The table below lists ionisation energy, band gap and surface energy for 8 films with (10-10) faces, all calculated with LDA in Quantum ESPRESSO 7.5.

```
crystal,crystal structure,film,ionisation energy (eV),band gap (eV),surface energy (J/m²)
GaInO3(10-10),P6_3/mmc,5.7 Å,6.647,1.456,1.1
MgSn2Br6(10-10),P-31m,6.1 Å,6.198,2.240,0.3
ZnS(10-10),wurtzite,16.2 Å,6.089,2.221,0.6
AlP(10-10),wurtzite,6.6 Å,5.905,1.714,0.9
GaP(10-10),wurtzite,6.6 Å,5.451,1.328,0.8
GaCuO2(10-10),P6_3/mmc,10.2 Å,5.330,0.855,1.0
NbSiC2(10-10),P6_3mc,5.5 Å,5.308,0.000,1.9
InSb(10-10),wurtzite,15.7 Å,4.671,0.340,0.4
```

Roughly speaking, ionisation energy follows band gap: a larger band gap mostly goes with a higher ionisation energy. ZnS(10-10) and GaInO3(10-10) don't fit this. The band gap of ZnS(10-10) is larger (2.221 eV vs. 1.456 eV), but its ionisation energy of 6.089 eV is lower than the 6.647 eV of GaInO3(10-10). MgSn2Br6(10-10) comes out with the largest band gap, 2.240 eV. The smallest band gap belongs to NbSiC2(10-10), at 0.000 eV.